### The band gap, mean nearest-neighbour distance, density and elastic constant C13 of crystals that contain phosphorus from calculation

Every value in the table below is a calculated one: the unnamed code was used with r2SCAN to obtain the band gap, mean nearest-neighbour distance, density and elastic constant C13 of 11 crystals that contain phosphorus.

```
crystal	band gap (eV)	mean nearest-neighbour distance (Å)	density (g/cm³)	C13 (GPa)
TaPO5 (P4/nmm)	4.411	1.61	5.8	80
NaMgP (P4/nmm)	2.305	2.69	2.0	23
InP (wurtzite)	1.098	2.56	4.7	36
Al3CuP2Te2 (P-4m2)	0.843	2.46	4.0	55
InBSbP (R3m)	0.710	2.20	5.3	34
GaBP2 (P-4m2)	0.686	2.11	3.8	70
K2ZnCdP2 (P-6m2)	0.576	2.80	3.4	11
CsCd4P3 (R-3m)	0.324	2.73	5.3	22
BaSrPCl (P4/mmm)	0.000	3.15	3.8	10
Y3Sc2InP6 (P3m1)	0.000	2.75	4.3	58
Al3AsPN (P3m1)	0.000	2.16	3.2	55
```

The elastic constant C13 ranges from 10 GPa for BaSrPCl up to 80 GPa for TaPO5. As a rule, though not without exceptions, the crystals whose elastic constant C13 is higher have a smaller mean nearest-neighbour distance. Not every pair follows this pattern. Compare Y3Sc2InP6 and InBSbP: Y3Sc2InP6 has the higher elastic constant C13, 58 GPa to 34 GPa, and still its mean nearest-neighbour distance, 2.75 Å, is larger than the 2.20 Å of InBSbP.